Below are degree of spin polarisation near the Fermi level and density of states near the Fermi level of 9 crystals that contain iron. All values were calculated with PBE in FLEUR.

| crystal | structure | degree of spin polarisation (%) | DOS within 0.2 eV of the Fermi level (states/eV per atom) |
|---|---|---|---|
| FePt | P4/mmm | 40.43 | 0.7 |
| MnFe3Pd2Pt2 | P4mm | 48.99 | 0.7 |
| Ga2FeCo | Pmc2_1 | 49.94 | 0.8 |
| YFeCu | Imma | 51.57 | 1.2 |
| MnFeNiPd | Pmmm | 56.52 | 1.0 |
| MnFe3Co2Ni2 | Fmmm | 68.20 | 1.0 |
| Fe2Ag3Pd3 | P4mm | 72.06 | 1.2 |
| FeNi3 | C2/m | 72.93 | 1.2 |
| Fe5Co3Pt2 | R-3m | 73.51 | 1.2 |

- Of all crystals here, Fe5Co3Pt2 has the highest degree of spin polarisation near the Fermi level and FePt the lowest.
- The degree of spin polarisation near the Fermi level and the density of states near the Fermi level tend to rise together: a higher degree of spin polarisation near the Fermi level mostly comes with a higher density of states near the Fermi level.
- The trend fails for MnFe3Co2Ni2 against YFeCu. Degree of spin polarisation near the Fermi level: 68.20 % and 51.57 %. Density of states near the Fermi level: 1.0 states/eV per atom and 1.2 states/eV per atom. So MnFe3Co2Ni2 has the higher degree of spin polarisation near the Fermi level, yet its density of states near the Fermi level is lower.